## Calculated maximum shift of a host atom and defect formation energy of point defects in crystals that contain antimony

We calculated the maximum shift of a host atom and defect formation energy of 9 point defects in crystals that contain antimony with PET-OMat-S, using UPET 0.3.1, and collect the results in the table below.

```
crystal      crystal structure                                                                 defect  max. shift of a host atom (Å)  defect formation energy (eV)
Al6SbAs3P2                  Cm                             Al vacancy (site 1 of 4), cell of 35 atoms                           0.82                         3.939
Ga2SbAs                  P-4m2  As vacancy, +2.4% biaxial strain in the (001) plane, cell of 31 atoms                           0.56                         2.897
Sb4Se5S                      –                      Se vacancy (site 1 of 3), sheet, cell of 19 atoms                           0.39                         1.696
Al3Ga3SbAs5               P3m1                             As vacancy (site 2 of 5), cell of 35 atoms                           0.37                         3.603
Mg2CuAgSb2                 R3m                                           Ag vacancy, cell of 23 atoms                           0.36                         0.056
In2SbP                    P3m1              P-on-In antisite (next to 1 P and 3 Sb), cell of 36 atoms                           0.23                         1.154
Ga4InSbP4                  R3m                      In-on-Ga antisite (site 2 of 4), cell of 30 atoms                           0.14                         0.276
Ta2AgSb3                 P-4m2                                           Ag vacancy, cell of 23 atoms                           0.13                         0.139
In4Sb2AsP                  R3m                      In-on-Sb antisite (site 1 of 2), cell of 32 atoms                           0.07                         1.108
```

With a defect formation energy of 3.939 eV, the Al vacancy in Al6SbAs3P2 stands at the upper end of the range, while the Ag vacancy in Mg2CuAgSb2, at 0.056 eV, marks the lower end. A larger maximum shift of a host atom is, for most of the crystals, accompanied by a higher defect formation energy. Comparing the Ag vacancy in Mg2CuAgSb2 and the In-on-Sb antisite in In4Sb2AsP shows a deviation from this behaviour, since the Ag vacancy in Mg2CuAgSb2 combines a larger maximum shift of a host atom (0.36 Å against 0.07 Å) with a defect formation energy that is lower (0.056 eV against 1.108 eV). A mean defect formation energy of 2.887 eV is found for the 4 crystals that contain arsenic, and one of 0.664 eV for all others. All defects considered are neutral, with energies given for atoms exchanged with the pure elements.